Every value in the table below is a calculated one: VASP was used with PBE to obtain the density and volume per atom of 8 crystals that contain gallium.

| crystal | structure | density (g/cm³) | volume per atom (Å³) |
|---|---|---|---|
| Al3Ga3Sb4As2 | Pc | 4.6 | 28.02 |
| AlGa2InAs4 | Cm | 4.8 | 25.07 |
| Ga3Sb2P5 | I-4m2 | 4.2 | 23.92 |
| Ga4AsN3 | P-43m | 5.7 | 14.37 |
| ScGaO3 | P6_3/mmc | 4.7 | 11.38 |
| Ga2InBN4 | Cm | 6.0 | 11.13 |
| GaNi3N | Pm-3m | 7.9 | 10.86 |
| Ga2NiO4 | R3m | 5.9 | 10.61 |

The density runs against the volume per atom here. In most pairs of crystals, the one with the larger volume per atom has the lower density. Not every pair follows this pattern. Compare Al3Ga3Sb4As2 and Ga3Sb2P5: Al3Ga3Sb4As2 has the larger volume per atom, 28.02 Å³ to 23.92 Å³, and still its density, 4.6 g/cm³, is higher than the 4.2 g/cm³ of Ga3Sb2P5.

Even with more volume per atom, Al3Ga3Sb4As2 ends up denser than Ga3Sb2P5. Its atoms have a mean mass of 77 u, compared with 61 u for Ga3Sb2P5. As density is the ratio of mean atomic mass to volume per atom, the larger mass of Al3Ga3Sb4As2 explains the result. The volume per atom is largest for Al3Ga3Sb4As2 (28.02 Å³) and smallest for Ga2NiO4 (10.61 Å³).